**The substitution energy and distance to the site's neighbours of point defects in crystals that contain silicon**

The substitution energy and distance to the site's neighbours of 8 point defects in crystals that contain silicon are shown below. They were computed with the unnamed code at the LDA level.

| crystal | crystal structure | defect | substitution energy (eV) | mean distance to neighbours (Å) |
|---|---|---|---|---|
| Pt2SiGe | Pmc2_1 | Ga-doped, cell of 32 atoms | -0.7 | 2.635 |
| Ta2Si | Ibam | Ge-doped, −1% biaxial strain in the (100) plane, cell of 24 atoms | 0.8 | 2.600 |
| Si3Ge4Sn | P3m1 | As-doped, cell of 32 atoms | 0.0 | 2.560 |
| CoPdIr2Si8 | Cmmm | Fe-doped, cell of 24 atoms | 0.4 | 2.302 |
| CoSi2 | fluorite | As-doped, cell of 24 atoms | 0.8 | 2.295 |
| Si3Ge3Sn2C2 | R3m | Ga-doped, cell of 30 atoms | -0.5 | 2.105 |
| Si3Ge3N8 | Imm2 | In-doped, cell of 28 atoms | 2.9 | 2.018 |
| SiC | wurtzite | N-doped, cell of 36 atoms | -0.2 | 1.894 |

The substitution energy does not follow the distance to the site's neighbours in any clear way here. Of the crystals in the table, Ga-doped Pt2SiGe has the largest distance to the site's neighbours, at 2.635 Å. N-doped SiC has the smallest, at 1.894 Å.